Worked example: elastic constant C12 and density of states at the Fermi level of crystals of the CsCl type

This table gives calculated values of elastic constant C12 and density of states at the Fermi level for 6 crystals of the CsCl type. The calculations were done with PBEsol in GPAW.

```
crystal  C12 (GPa)  DOS at the Fermi level (states/eV per atom)
MgSc         44.41                                        1.323
MnNi        172.37                                        0.803
TiMo        159.20                                        1.808
MnAu        133.39                                        0.593
MnZn        136.36                                        0.565
MnHg         90.38                                        1.135
```

Sorting the table by elastic constant C12 does not put the density of states at the Fermi level into any recognisable order. Of the crystals in the table, TiMo has the highest density of states at the Fermi level, at 1.808 states/eV per atom, and MnZn has the lowest, at 0.565 states/eV per atom.